Calculations with r2SCAN+rVV10 in VASP provided the band gaps of the 6 crystals of four elements listed here. Structural relaxation was done separately, with rev-vdW-DF2, before these calculations. Only the chemical formula is needed for the mean atomic mass, so it is not a result of the calculations.

| crystal | structure | band gap (eV) | mean atomic mass (u) |
|---|---|---|---|
| Ge2SbAsSe5 | P3m1 | 0.3 | 81.9 |
| MgCdPb2O4 | P4mm | 1.1 | 76.9 |
| Ti2PtSe4S2 | P3m1 | 0.0 | 74.5 |
| TiWSeS3 | P3m1 | 0.0 | 67.8 |
| NaBiHN | R3m | 1.6 | 61.7 |
| ZnCuSn6O8 | I4mm | 0.0 | 60.6 |

In this table, the band gap and the mean atomic mass show no clear relation. A mean band gap of 0.1 eV is found for the 3 crystals that contain selenium, against 0.9 eV for the remaining ones.